### Shear modulus, density, minimum optical phonon frequency and bulk modulus computed for crystals of space group P6_3/mmc

Below are shear modulus, density, minimum optical phonon frequency and bulk modulus of 9 crystals of space group P6_3/mmc. All values were calculated in SevenNet 0.13.0 with SevenNet-0.

```json
[
  {"crystal": "VMo2N3", "shear modulus (GPa)": 142, "density (g/cm³)": 8.1, "min. optical phonon at Γ (cm⁻¹)": 67, "bulk modulus (GPa)": 354.57},
  {"crystal": "Zr2TeC", "shear modulus (GPa)": 66, "density (g/cm³)": 7.2, "min. optical phonon at Γ (cm⁻¹)": 66, "bulk modulus (GPa)": 125.44},
  {"crystal": "WMo2N3", "shear modulus (GPa)": 131, "density (g/cm³)": 11.3, "min. optical phonon at Γ (cm⁻¹)": 53, "bulk modulus (GPa)": 367.80},
  {"crystal": "Ti2Mo2SiC3", "shear modulus (GPa)": 54, "density (g/cm³)": 6.2, "min. optical phonon at Γ (cm⁻¹)": 44, "bulk modulus (GPa)": 221.10},
  {"crystal": "Sc2Zn2O5", "shear modulus (GPa)": 48, "density (g/cm³)": 4.4, "min. optical phonon at Γ (cm⁻¹)": 38, "bulk modulus (GPa)": 142.70},
  {"crystal": "NaAgSn", "shear modulus (GPa)": 16, "density (g/cm³)": 6.2, "min. optical phonon at Γ (cm⁻¹)": 32, "bulk modulus (GPa)": 50.98},
  {"crystal": "ScInSe3", "shear modulus (GPa)": 8, "density (g/cm³)": 4.8, "min. optical phonon at Γ (cm⁻¹)": 31, "bulk modulus (GPa)": 54.95},
  {"crystal": "TiMo2N", "shear modulus (GPa)": 41, "density (g/cm³)": 8.0, "min. optical phonon at Γ (cm⁻¹)": 29, "bulk modulus (GPa)": 239.53},
  {"crystal": "Zr2TaC", "shear modulus (GPa)": 26, "density (g/cm³)": 9.1, "min. optical phonon at Γ (cm⁻¹)": 13, "bulk modulus (GPa)": 152.19}
]
```

At 11.3 g/cm³, the density of WMo2N3 is the highest density in the table. At 4.4 g/cm³, that of Sc2Zn2O5 is the lowest density. In most cases a crystal with a higher bulk modulus also has a higher density. Sc2Zn2O5 is an exception: its bulk modulus is higher than that of NaAgSn (142.70 GPa against 50.98 GPa), yet its density is lower (4.4 g/cm³ against 6.2 g/cm³). Averaged over the 3 crystals that contain nitrogen, the density is 9.1 g/cm³. Over the others it is 6.3 g/cm³.